For 10 crystals that contain nickel we calculated the formation energy, bulk modulus and mean nearest-neighbour distance with PET-OMat-S, using UPET 0.3.1. The results are collected in the table below. The mean atomic mass is not a calculated quantity but follows directly from the chemical formula. Whether all of these crystals can be prepared is not something the present calculations can decide, and several exist only on paper.

```
crystal      structure  formation energy (eV/atom)  bulk modulus (GPa)  mean nearest-neighbour distance (Å)  mean atomic mass (u)
FeCo3Ni3Pd        P4mm                      0.0018               182.9                               2.5018                  64.4
MnNi2Sb          Pm-3m                     -0.0107               120.9                               2.5641                  73.5
Fe4Co3Ni        P4/mmm                     -0.0211               165.2                               2.4570                  57.4
AlCoNi2           R-3m                     -0.1269               168.2                               2.4832                  50.8
CoNi2Ge6          Immm                     -0.1686               120.5                               2.4538                  68.0
MnFe2NiB2         Fmm2                     -0.2863               223.7                               2.1512                  41.2
NiPdSi2           P2_1                     -0.3353               156.9                               2.4339                  55.3
NiPd2PtGe2       P-6m2                     -0.3500               160.6                               2.5367                 102.0
Ni3RuSi8         Pm-3m                     -0.3701               155.6                               2.3658                  41.8
Al3InCo2Ni2       I4mm                     -0.4121               152.3                               2.5054                  53.9
```

MnNi2Sb shows the largest mean nearest-neighbour distance (2.5641 Å) and MnFe2NiB2 the smallest (2.1512 Å). In general, the mean nearest-neighbour distance tends to be larger where the mean atomic mass is higher. CoNi2Ge6 and Al3InCo2Ni2 depart from this pattern: with 68.0 u against 53.9 u, CoNi2Ge6 has the higher mean atomic mass, yet its mean nearest-neighbour distance of 2.4538 Å is smaller than the 2.5054 Å found for Al3InCo2Ni2.